## Calculated mean nearest-neighbour distance, band gap, electron affinity and surface energy of films with (11-20) faces that contain sulfur

The table lists the mean nearest-neighbour distance, band gap, electron affinity and surface energy of 11 films with (11-20) faces that contain sulfur, as calculated with r2SCAN in VASP 6.6.1.

| crystal | crystal structure | film | mean nearest-neighbour distance (Å) | band gap (eV) | electron affinity (eV) | surface energy (J/m²) |
|---|---|---|---|---|---|---|
| MgS(11-20) | wurtzite | 18.1 Å | 2.417 | 4.126 | 2.634 | 0.65 |
| CsLuS2(11-20) | R-3m | 4.0 Å | 2.820 | 3.382 | 1.824 | 0.38 |
| ZnS(11-20) | R3m | 7.6 Å | 2.270 | 3.153 | 3.257 | 0.52 |
| MgCdS2(11-20) | P3m1 | 8.2 Å | 2.420 | 2.996 | 3.603 | 0.52 |
| RbYS2(11-20) | R-3m | 8.2 Å | 2.806 | 2.888 | 1.813 | 0.66 |
| MgBeHgS3(11-20) | P3m1 | 3.9 Å | 2.202 | 2.859 | 3.310 | 0.24 |
| BaS(11-20) | NiAs type | 4.4 Å | 2.986 | 2.858 | 1.988 | 0.54 |
| MgS2(11-20) | R-3m | 3.9 Å | 2.197 | 2.118 | 3.788 | 0.53 |
| Cd4HgS5(11-20) | R3m | 8.3 Å | 2.486 | 1.788 | 4.341 | 0.40 |
| CdHgS2(11-20) | R3m | 6.2 Å | 2.487 | 1.615 | 4.311 | 0.38 |
| CdHgSeS(11-20) | R3m | 8.6 Å | 2.535 | 1.369 | 4.518 | 0.28 |

As a rule, crystals whose electron affinity is larger have a smaller band gap. One departure is seen for MgS(11-20), whose electron affinity of 2.634 eV is larger than the 1.813 eV of RbYS2(11-20), while its band gap of 4.126 eV is larger than the 2.888 eV of RbYS2(11-20). For the 4 crystals that contain mercury, the mean band gap amounts to 1.908 eV. For all others it is 3.074 eV.